The table below holds 19 crystals that contain antimony. Its columns give the volume per atom and shear modulus. The values come from calculations with PBEsol in VASP. Note the difference in origin: the mean atomic mass is set by the formula, while the other values are calculated.

| crystal | structure | volume per atom (Å³) | mean atomic mass (u) | shear modulus (GPa) |
|---|---|---|---|---|
| Na2SbPN4 | I-4 | 13.0 | 31.84 | 50 |
| Li2CuSb | F-43m | 15.3 | 49.80 | 39 |
| NaSbN2 | I-42d | 15.5 | 43.19 | 32 |
| MnIrSb | half-Heusler | 18.3 | 122.97 | 45 |
| Mg2AgSb | Heusler | 20.9 | 69.56 | 22 |
| Ga3InSbAs2P | Pmm2 | 24.7 | 78.32 | 37 |
| Tl2BiSbS4 | C2/m | 25.5 | 108.47 | 25 |
| Al2BSb3 | P3m1 | 25.5 | 71.68 | 33 |
| Be2SiSnSb4 | I-4 | 25.9 | 81.48 | 35 |
| Ga4Sb3P | Pmm2 | 26.2 | 84.39 | 34 |
| In2BSb2As | I-4m2 | 26.4 | 93.15 | 26 |
| Al2GaSb2As | P3m1 | 27.1 | 73.69 | 29 |
| K4Mg4SbAs3 | I4mm | 27.7 | 50.01 | 18 |
| In3SbP2 | Imm2 | 28.2 | 88.03 | 27 |
| BiSb7 | R3m | 30.7 | 132.66 | 25 |
| In5Sb2As3 | I-4m2 | 30.7 | 104.24 | 23 |
| In3AuSb2Te2 | P-4m2 | 33.7 | 130.02 | 17 |
| CsCdSb | P4/nmm | 35.4 | 122.36 | 10 |
| Rb2Ca2SbAs | P4mm | 37.0 | 74.63 | 11 |

Of all crystals in the table, Na2SbPN4 has the highest shear modulus, at 50 GPa. The lowest shear modulus belongs to CsCdSb, at 10 GPa. The volume per atom and the shear modulus tend to move in opposite directions. A larger volume per atom mostly comes with a lower shear modulus.

One exception is Al2GaSb2As against Mg2AgSb. Al2GaSb2As has the larger volume per atom (27.1 Å³ against 20.9 Å³). Yet its shear modulus is higher: 29 GPa against 22 GPa. Ga3InSbAs2P and NaSbN2 give another counterexample. Here Ga3InSbAs2P has a larger volume per atom than NaSbN2, at 24.7 Å³ versus 15.5 Å³. But the shear modulus of Ga3InSbAs2P is higher, at 37 GPa versus 32 GPa.